### Table of densities of states at the Fermi level for crystals that contain tantalum

In FLEUR MaX-R8.1, we ran LDA calculations on 8 crystals that contain tantalum. The table holds the resulting densities of states at the Fermi level. The crystal structures were relaxed beforehand with PBEsol, a different method from the one used for these calculations. Keep in mind that the mean atomic mass is given by the formula. It is not an output of the calculations.

| crystal | DOS at the Fermi level (states/eV per atom) | mean atomic mass (u) |
|---|---|---|
| Ta2GaMo (Heusler) | 1.312 | 131.89 |
| TiTaGe2 (Amm2) | 0.452 | 93.52 |
| Ta2HgMo (Heusler) | 0.349 | 164.61 |
| TaSi2 (Fddd) | 0.319 | 79.04 |
| Ta2CdMo (Heusler) | 0.279 | 142.56 |
| TaMoCN (Cm) | 0.141 | 75.73 |
| TaWCN (Cm) | 0.101 | 97.70 |
| TaN (WC type) | 0.034 | 97.48 |

If you sort the crystals by mean atomic mass, the density of states at the Fermi level column shows no clear pattern. Of all crystals in the table, Ta2GaMo has the highest density of states at the Fermi level (1.312 states/eV per atom), and TaN has the lowest density of states at the Fermi level (0.034 states/eV per atom).